# Table of volume per atom and density for crystals that contain thorium

This table collects the calculated volume per atom and density of 9 crystals that contain thorium. All values come from PBEsol calculations carried out in VASP.

| crystal | structure | volume per atom (Å³) | density (g/cm³) |
|---|---|---|---|
| ThZr2O6 | P-31m | 14.1 | 6.7 |
| ThGeO4 | I4_1/amd | 14.3 | 7.2 |
| ThP2C | R-3m | 16.4 | 7.7 |
| ThO2 | rutile | 17.0 | 8.6 |
| Th2SN2 | I4/mmm | 19.0 | 9.1 |
| Th2AsIO2 | P4mm | 20.9 | 9.2 |
| Th2SbIO2 | P4mm | 21.4 | 9.6 |
| ThRu3Si2 | P6/mmm | 16.1 | 10.2 |
| Th2In | I4/mcm | 29.4 | 10.9 |

Crystals with a higher density tend to have a larger volume per atom as well. Compare ThRu3Si2 with Th2SN2: the density is 10.2 g/cm³ for ThRu3Si2 and 9.1 g/cm³ for Th2SN2, so higher for ThRu3Si2, whereas the volume per atom of ThRu3Si2, 16.1 Å³, is smaller than that of Th2SN2, 19.0 Å³. Density is the mean atomic mass divided by the volume per atom. With the mass in u and the volume in Å³, multiplying by 1.6605 gives the density in g/cm³.